For 13 crystals of space group P4/mcc that contain oxygen, the table gives the band gap and formation energy. These are calculated values, obtained with PBEsol in VASP. Unlike the other columns, the mean atomic mass comes from the formula alone and needs no calculation.

<table>
<tr><th>crystal</th><th>band gap (eV)</th><th>formation energy (eV/atom)</th><th>mean atomic mass (u)</th></tr>
<tr><td>TaO4</td><td>0.0</td><td>-1.23</td><td>48.99</td></tr>
<tr><td>Sr2ZrSnO6</td><td>3.4</td><td>-2.89</td><td>48.12</td></tr>
<tr><td>Sr2HfTiO6</td><td>2.7</td><td>-3.38</td><td>49.76</td></tr>
<tr><td>Sr2RuSnO6</td><td>0.0</td><td>-2.08</td><td>49.10</td></tr>
<tr><td>Sr2GaSbO6</td><td>1.2</td><td>-2.32</td><td>46.27</td></tr>
<tr><td>Sr2MgWO6</td><td>1.6</td><td>-2.77</td><td>47.94</td></tr>
<tr><td>Sr2ZrTiO6</td><td>2.6</td><td>-3.32</td><td>41.03</td></tr>
<tr><td>Mg2ZrTiO6</td><td>2.5</td><td>-2.82</td><td>28.37</td></tr>
<tr><td>La2AlGaO6</td><td>3.4</td><td>-3.12</td><td>47.05</td></tr>
<tr><td>Ca2ZrTiO6</td><td>2.8</td><td>-3.29</td><td>31.52</td></tr>
<tr><td>Sr2NbRuO6</td><td>0.0</td><td>-2.54</td><td>46.52</td></tr>
<tr><td>ZrTiPb2O6</td><td>2.0</td><td>-2.47</td><td>64.95</td></tr>
<tr><td>Sr2ZrHfO6</td><td>3.8</td><td>-3.46</td><td>54.09</td></tr>
</table>

As a rough rule in this set, the higher the formation energy, the smaller the band gap, with some pairs breaking the pattern. There are exceptions, Sr2ZrSnO6 among them. Its formation energy (-2.89 eV/atom) is higher than that of Sr2ZrTiO6 (-3.32 eV/atom), while its band gap (3.4 eV) is larger than that of Sr2ZrTiO6 (2.6 eV).

Likewise, La2AlGaO6 has a higher formation energy than Sr2HfTiO6 (-3.12 eV/atom and -3.38 eV/atom), while its band gap of 3.4 eV is larger than the 2.7 eV found for Sr2HfTiO6. Averaged over the 6 crystals that contain zirconium, the band gap is 2.9 eV, compared with 1.3 eV for the rest. The series Mg2ZrTiO6 2.5 eV, Ca2ZrTiO6 2.8 eV, Sr2ZrTiO6 2.6 eV replaces one element by the next one down its group each time. The band gap does not change in one direction throughout.